### Band gap, mean nearest-neighbour distance and density calculated for crystals of two elements

We report here the band gap, mean nearest-neighbour distance and density of 14 crystals of two elements, as calculated at the r2SCAN+D3(BJ) level in VASP 6.6.1.

| crystal | structure | band gap (eV) | mean nearest-neighbour distance (Å) | density (g/cm³) |
|---|---|---|---|---|
| BaSi2 | P6/mmm | 0.00 | 2.7385 | 4.32 |
| NbS2 | CdI2 type | 0.00 | 2.4708 | 4.53 |
| RbAu5 | P6/mmm | 0.00 | 2.8798 | 13.72 |
| SiO2 | P3_121 | 6.68 | 1.6112 | 2.69 |
| MgS | zinc blende | 4.24 | 2.4353 | 2.10 |
| SrAl4 | I4/mmm | 0.00 | 2.7815 | 2.99 |
| SiO2 | P6_222 | 6.32 | 1.6060 | 2.45 |
| SiGe7 | Amm2 | 0.49 | 2.4225 | 5.01 |
| CaO | rock salt | 4.18 | 2.3939 | 3.39 |
| SrIn4 | I4/mmm | 0.00 | 3.0207 | 6.35 |
| TeO2 | Aea2 | 0.00 | 1.9071 | 6.29 |
| GeS2 | P6_3/mmc | 0.00 | 2.4667 | 4.07 |
| Au2Bi | cubic Laves | 0.00 | 2.9834 | 15.77 |
| GeO2 | rutile | 2.36 | 1.8849 | 6.19 |

- A larger band gap is, on the whole, accompanied by a lower density.
- GeO2 and SrAl4 depart from this pattern: with 2.36 eV against 0.00 eV, GeO2 has the larger band gap, yet its density of 6.19 g/cm³ is higher than the 2.99 g/cm³ found for SrAl4.
- The same holds for SiGe7 relative to GeS2. Although the band gap of SiGe7 (0.49 eV) is larger than that of GeS2 (0.00 eV), the density of SiGe7 (5.01 g/cm³) is higher than that of GeS2 (4.07 g/cm³).
- Of the crystals considered, Au2Bi has the highest density, at 15.77 g/cm³, whereas MgS, at 2.10 g/cm³, has the lowest.